Volume per atom and Young's modulus of crystals that contain strontium

For 9 crystals that contain strontium, volume per atom and Young's modulus were computed. The method was PBEsol, and the program was VASP. The table shows the results.

```
crystal             volume per atom (Å³)  Young's modulus (GPa)
CsSrBrCl2 (P4mm)                    37.8                   21.7
Sr2AsBr (R-3m)                      32.1                   46.5
Sr4Se3S (Pm-3m)                     29.1                   75.2
SrSi2 (P4_332)                      22.8                   81.9
SrTiNiAs2 (I-4m2)                   19.6                   83.9
SrCaFe4As4 (Cmmm)                   16.5                  146.8
Sr2PdO3 (Immm)                      14.8                  158.4
K2SrNb2O7 (I4/mmm)                  14.2                  146.5
BaSrNb2O6 (Fm-3m)                   13.2                  236.3
```

The Young's modulus is highest for BaSrNb2O6 (236.3 GPa) and lowest for CsSrBrCl2 (21.7 GPa). A higher Young's modulus mostly goes with a smaller volume per atom.

SrCaFe4As4 does not follow this. Its Young's modulus is higher than that of K2SrNb2O7, 146.8 GPa against 146.5 GPa. Yet its volume per atom is larger: 16.5 Å³ against 14.2 Å³. 3 crystals contain oxygen. Their mean Young's modulus is 180.4 GPa. For the others it is 76.0 GPa.